## Minimum optical phonon frequency and Poisson's ratio of crystals that contain nitrogen

Calculated values (MACE-MPA-0, MACE) of the minimum optical phonon frequency and Poisson's ratio are listed for 14 crystals that contain nitrogen. Unlike the other columns, the mean atomic mass is not a result of the calculations but of the formula.

| crystal | structure | min. optical phonon at Γ (cm⁻¹) | mean atomic mass (u) | Poisson's ratio |
|---|---|---|---|---|
| ZrSiN2 | P4/mmm | -519 | 36.8 | 0.4038 |
| Ti3Si3N8 | P-6 | -159 | 24.3 | 0.3444 |
| Al4In2As3N3 | Cm | 66 | 50.4 | 0.3330 |
| TaV4CN4 | P3m1 | 67 | 45.3 | 0.3320 |
| Mg2Sc6N | Fm-3m | 45 | 36.9 | 0.3211 |
| TaVN2 | Pmm2 | 137 | 65.0 | 0.3196 |
| HfNbNO3 | P2_1 | 94 | 55.6 | 0.2978 |
| Hf3V2N5 | R-3m | 66 | 70.7 | 0.2943 |
| ZrHfN2 | P4/nmm | 89 | 74.4 | 0.2918 |
| Mg2SiGeN4 | Pc | 163 | 25.7 | 0.2524 |
| Sc2AlInN4 | P2/m | 122 | 36.0 | 0.2510 |
| ScAl2InN4 | P2/m | 128 | 33.7 | 0.2492 |
| HfSiN2O | P2_1 | 97 | 50.1 | 0.2473 |
| YAl3N4 | Cmmm | 120 | 28.2 | 0.2407 |

The highest Poisson's ratio belongs to ZrSiN2, at 0.4038. The lowest belongs to YAl3N4, at 0.2407. The Poisson's ratio tends to be lower where the minimum optical phonon frequency is higher.

Counterexample: TaVN2 and HfSiN2O. Minimum optical phonon frequency: 137 cm⁻¹ and 97 cm⁻¹. Poisson's ratio: 0.3196 and 0.2473. So TaVN2 has the higher minimum optical phonon frequency and yet the higher Poisson's ratio. A further counterexample is Mg2SiGeN4 compared with YAl3N4. Its minimum optical phonon frequency is higher (163 cm⁻¹ against 120 cm⁻¹), and its Poisson's ratio is nevertheless higher (0.2524 against 0.2407).

Imaginary phonon frequencies appear in the table as negative values. A structure with such a frequency is not stable in the form computed.